Below are the ionisation energy and band gap of 7 sheets that contain boron. All values come from calculations with PBE+D3(BJ) in Quantum ESPRESSO.

| crystal | form | ionisation energy (eV) | band gap (eV) |
|---|---|---|---|
| AlB3P2N2 | single layer | 5.317 | 1.674 |
| AlBN2 | single layer | 5.276 | 3.315 |
| Hg3B2O6 | 2 layers | 6.596 | 3.058 |
| BSb | single layer | 4.494 | 0.324 |
| BP | single layer | 5.109 | 0.895 |
| BAs | single layer | 4.900 | 0.754 |
| BN | single layer | 5.815 | 4.590 |

The ionisation energy mostly follows the band gap: crystals with a larger band gap generally show a higher ionisation energy. Compare AlBN2 with AlB3P2N2: the band gap is larger for AlBN2 (3.315 eV) than for AlB3P2N2 (1.674 eV), while the ionisation energy of AlBN2 (5.276 eV) is lower than that of AlB3P2N2 (5.317 eV). This is an exception to the tendency. A mean band gap of 3.193 eV is found for the 3 crystals that contain nitrogen, against 1.258 eV for the remaining ones. No crystal in the table has a band gap above that of BN, which is 4.590 eV, and none has one below that of BSb, which is 0.324 eV.